GPAW 26.7.0 with local orbitals calculations at the LDA level gave the minimum direct gaps of 9 crystals that contain tungsten shown in the table. All structures used here had previously been relaxed with r2SCAN+D3(BJ). The mean atomic mass is not a result of the calculations. It follows directly from the chemical formula.

```
crystal            minimum direct gap (eV)  mean atomic mass (u)
W3MoSeS7 (Pm)                        1.538                 79.24
WMoS4 (P-6m2)                        1.490                 68.01
WMoSe2S2 (Pm)                        1.462                 83.64
W2SeS3 (P3m1)                        1.372                 90.47
WMoSe3S (Pm)                         1.220                 91.46
W4Se7S (P3m1)                        1.014                110.02
WS3 (P4/ncc)                         0.947                 70.00
W2Mo2Te5S3 (Pm)                      0.869                107.81
W3MoTe2Se6 (Pmm2)                    0.850                114.71
```

Of all crystals in the table, W3MoSeS7 has the largest minimum direct gap, at 1.538 eV. W3MoTe2Se6 has the smallest, at 0.850 eV. For most crystals in the table, a higher mean atomic mass corresponds to a smaller minimum direct gap. W2SeS3 has a higher mean atomic mass than WS3 (90.47 u against 70.00 u), but its minimum direct gap is larger (1.372 eV against 0.947 eV).